# Effective electron mass, band gap and effective hole mass of crystals of four elements

The table lists effective electron mass, band gap and effective hole mass for 10 crystals of four elements, calculated with mBJ in VASP. Before the calculations, each structure was relaxed using PBEsol.

| crystal | structure | electron mass (mₑ) | band gap (eV) | hole mass (mₑ) |
|---|---|---|---|---|
| YSc2Al3N6 | P2/m | 0.4 | 1.69 | 0.41 |
| Mg2SiGeO6 | R3 | 0.5 | 6.65 | 2.62 |
| HfGeSn2O8 | P2/m | 0.3 | 3.34 | 1.93 |
| Mg6Cd2Se3S5 | P3m1 | 0.4 | 2.65 | 0.61 |
| Ca6AsPN2 | Pmn2_1 | 0.5 | 1.82 | 0.53 |
| ScAl6GaN8 | C2/m | 0.8 | 3.67 | 0.59 |
| Al2GaBAs4 | P-42m | 0.3 | 1.12 | 0.26 |
| ZrHfPb2O6 | I4/m | 0.4 | 3.19 | 0.82 |
| HgPbSeS | P3m1 | 0.2 | 1.20 | 0.87 |
| Al3SbAsP | P3m1 | 0.4 | 1.13 | 0.30 |

Mg2SiGeO6 has the largest effective hole mass in the table, 2.62 mₑ, and Al2GaBAs4 the smallest, 0.26 mₑ. As a rule, the entries with larger band gaps also show larger effective hole masses. ScAl6GaN8 and HgPbSeS go against this: ScAl6GaN8 has the larger band gap (3.67 eV against 1.20 eV), yet its effective hole mass is smaller, 0.59 mₑ against 0.87 mₑ. For the remaining entries the mean effective hole mass is 0.51 mₑ, against 1.79 mₑ for the 3 that contain oxygen.